For 7 crystals of space group R32 that contain oxygen, the table lists lattice parameter a, effective electron mass and density. These are calculated values, obtained with optB88-vdW in SIESTA 5.4.2. The mean atomic masses come straight from the chemical formulae rather than from the calculations.

| crystal | a (Å) | electron mass (mₑ) | density (g/cm³) | mean atomic mass (u) |
|---|---|---|---|---|
| SrAl2SnO6 | 5.3302 | 0.24 | 5.48 | 36 |
| Y2TiPbO6 | 5.8895 | 2.32 | 5.82 | 53 |
| Y2SnPbO6 | 5.9882 | 8.49 | 6.39 | 60 |
| YAlO3 | 5.4008 | 0.48 | 4.66 | 33 |
| BaSc2B2O7 | 5.2790 | 0.61 | 2.79 | 30 |
| AlInO3 | 5.2797 | 0.24 | 5.71 | 38 |
| SrHfAl2O6 | 5.3044 | 0.68 | 6.60 | 42 |

In most cases a larger lattice parameter a goes with a higher mean atomic mass, although there are exceptions. The trend breaks down for YAlO3 and AlInO3. Although YAlO3 has the larger lattice parameter a of the two (5.4008 Å and 5.2797 Å), its mean atomic mass is lower than that of AlInO3 (33 u and 38 u). If you take the 3 crystals that contain yttrium, their mean lattice parameter a comes to 5.7595 Å, against 5.2983 Å for the remainder.